Ionisation energy, minimum direct gap and electron affinity of films that contain carbon from calculation

Below are 9 films that contain carbon. Their ionisation energy, minimum direct gap and electron affinity come from HSE06@PBE calculations carried out in GPAW. The geometries come from an earlier relaxation with PBE.

| crystal | crystal structure | film | ionisation energy (eV) | minimum direct gap (eV) | electron affinity (eV) |
|---|---|---|---|---|---|
| PbCO3(001) | Pnma | 12.8 Å | 7.32 | 5.00 | 2.3 |
| SiC(110) | zinc blende | 20.1 Å, H-capped | 5.64 | 2.53 | 3.2 |
| Al2TeC(11-20) | R3m | 9.2 Å | 4.91 | 1.36 | 3.7 |
| SnC(110) | zinc blende | 5.4 Å, H-capped | 5.17 | 3.29 | 2.1 |
| Cs2PdC2(11-20) | P-3m1 | 8.6 Å | 3.34 | 2.27 | 1.5 |
| CaMgC4(010) | Cm | 5.5 Å | 6.61 | 3.68 | 2.9 |
| Li3LaSeC(11-20) | P3m1 | 8.1 Å | 3.60 | 1.81 | 1.8 |
| CaCN2(11-20) | R-3m | 7.4 Å | 5.46 | 4.26 | 1.4 |
| GeC(10-10) | wurtzite | 8.4 Å, H-capped | 4.97 | 3.60 | 1.4 |

The largest minimum direct gap belongs to PbCO3(001), at 5.00 eV. The smallest belongs to Al2TeC(11-20), at 1.36 eV. Comparing any two crystals, the one with the higher ionisation energy usually has the larger minimum direct gap too. SiC(110) and GeC(10-10) go against this tendency: SiC(110) has the higher ionisation energy (5.64 eV against 4.97 eV), yet its minimum direct gap, 2.53 eV, is smaller than that of GeC(10-10), 3.60 eV. The ionisation energy is 4.91 eV for Al2TeC(11-20) and 4.97 eV for GeC(10-10), nearly the same. The minimum direct gap, however, is 1.36 eV for Al2TeC(11-20) and 3.60 eV for GeC(10-10).